For 9 crystals that contain bismuth we compute the Debye temperature, density, longitudinal speed of sound and maximum zone-centre phonon frequency without LO shift with PET-OMat-S in UPET 0.3.1. The table gives the values.

```
crystal     structure  elastic Debye temperature (K)  density (g/cm³)  longitudinal speed of sound (km/s)  max. phonon at Γ, no LO shift (cm⁻¹)
Sc2FeBiO6          R3                            464             5.98                                6.16                                   616
TiRuBi2O6         R-3                            367             8.91                                4.86                                   629
Al4BiSb3           Cm                            249             4.56                                4.16                                   313
CaMnBiAs       I4/mmm                            217             6.40                                3.41                                   210
In4BiSbP2        Pmm2                            198             5.52                                3.51                                   274
AlIn3BiAs3        R3m                            195             5.50                                3.53                                   270
SrLaBi         I4/mmm                            173             6.49                                2.95                                   106
ThBi2          P4/nmm                            155            11.05                                2.92                                   108
Ag3BiS3           R3c                            127             6.31                                2.26                                   303
```

The largest value of the maximum zone-centre phonon frequency without LO shift belongs to TiRuBi2O6 (629 cm⁻¹) and the smallest to SrLaBi (106 cm⁻¹). The table shows a tendency for the longitudinal speed of sound to increase with the maximum zone-centre phonon frequency without LO shift. A case that does not fit is the comparison of Ag3BiS3 (maximum zone-centre phonon frequency without LO shift 303 cm⁻¹, longitudinal speed of sound 2.26 km/s) with CaMnBiAs (maximum zone-centre phonon frequency without LO shift 210 cm⁻¹, longitudinal speed of sound 3.41 km/s), where the higher maximum zone-centre phonon frequency without LO shift is accompanied by a lower longitudinal speed of sound.